Summary of mean nearest-neighbour distance and density for crystals of space group Imm2

The following table gives the mean nearest-neighbour distance and density of 12 crystals of space group Imm2, as calculated in VASP with LAK. The mean atomic mass is taken from the formula of each crystal and was not calculated.

```
crystal     mean nearest-neighbour distance (Å)  mean atomic mass (u)  density (g/cm³)
Si2Sn                                     2.458                    58              3.8
SiGeSn                                    2.538                    73              4.5
SiGe5                                     2.458                    65              4.6
Si2GeSnC2                                 2.034                    45              4.8
AlGa6Sb7                                  2.710                    93              5.0
Zr2SiGeO8                                 1.861                    34              5.2
LaYAl2O6                                  1.997                    38              5.8
Ge3Sn3Pb4                                 2.828                   140              6.3
Zr2NbCN2                                  2.261                    53              7.1
Ti2Ta2NbC5                                2.209                    61              9.2
WMo3N2                                    2.136                    83             11.1
Hf2NbCN2                                  2.242                    82             11.5
```

In most cases, a higher mean atomic mass goes together with a larger mean nearest-neighbour distance. Compare WMo3N2 and Si2Sn: the mean atomic mass is higher for WMo3N2 (83 u as opposed to 58 u), yet the mean nearest-neighbour distance of WMo3N2 is smaller, at 2.136 Å against 2.458 Å. The mean nearest-neighbour distance ranges from 1.861 Å for Zr2SiGeO8 to 2.828 Å for Ge3Sn3Pb4.